Calculations with PET-OMat-S in UPET 0.3.1 supplied the change in volume per atom and distance to the site's neighbours of the 9 point defects in crystals that contain indium shown in the table.

```
crystal   crystal structure                                            defect  change in volume (%)  mean distance to neighbours (Å)
InAlN2                 P3m1                                           6.25% S                 3.307                            2.454
InAg3Au                 R3m  25% Hg, +1.5% biaxial strain in the (0001) plane                 0.992                            2.992
Sc2InN3               P-3m1                                           4.17% O                 0.101                            2.376
In4Sb3P               P-43m                                            25% Zn                -6.207                            2.618
AlIn2Sb3              I-4m2                        Co-doped, cell of 30 atoms                -1.339                            2.557
In7Au4Sn              P-43m                        Pb-doped, cell of 24 atoms                 1.704                            2.984
GaInAsP                  Cm                        Si-doped, cell of 24 atoms                -0.385                            2.512
In2PN                 P-4m2                        Si-doped, cell of 32 atoms                 0.539                            2.563
GaInS3                  R3c                        Sn-doped, cell of 30 atoms                 0.439                            2.626
```

InAg3Au with 25% Hg shows the largest distance to the site's neighbours in the table (2.992 Å), while Sc2InN3 with 4.17% O shows the smallest distance to the site's neighbours (2.376 Å). Across the table, the change in volume per atom and the distance to the site's neighbours vary without a recognizable connection. A mean distance to the site's neighbours of 2.464 Å applies to the 3 crystals that contain nitrogen, while the rest average 2.715 Å.